**Crystals of two elements: Grüneisen parameter, product of resistivity and mean free path and formation energy**

The table lists the Grüneisen parameter, product of resistivity and mean free path and formation energy of 9 crystals of two elements, all calculated with PBEsol in VASP.

| crystal | structure | Grüneisen parameter at 300 K | resistivity × mean free path (×10⁻¹⁶ Ω m²) | formation energy (eV/atom) |
|---|---|---|---|---|
| AlAg | R-3m | 2.3 | 8.4 | -0.0723 |
| Ti2N | rutile | 1.3 | 12.5 | -1.4872 |
| Ta2Be | I4/mcm | 1.5 | 10.4 | -0.1481 |
| CaSi2 | R-3m | 1.1 | 37.7 | -0.4149 |
| SrTl | CsCl type | 1.5 | 13.8 | -0.4686 |
| LaH2 | fluorite | 0.7 | 16.8 | -0.6774 |
| NiSi2 | fluorite | 1.7 | 12.8 | -0.4501 |
| TaMo2 | I4/mmm | 1.5 | 8.7 | -0.1701 |
| CaGe2 | R-3m | 1.2 | 52.4 | -0.5202 |

On the whole, the product of resistivity and mean free path falls as the Grüneisen parameter rises: where the Grüneisen parameter is larger, the product of resistivity and mean free path is mostly smaller. Compare SrTl with Ti2N: the Grüneisen parameter of SrTl, 1.5, exceeds that of Ti2N, 1.3, yet the product of resistivity and mean free path of SrTl, 13.8 ×10⁻¹⁶ Ω m², is larger than the 12.5 ×10⁻¹⁶ Ω m² of Ti2N. Of all entries, AlAg shows the largest Grüneisen parameter (2.3), while LaH2 shows the smallest (0.7).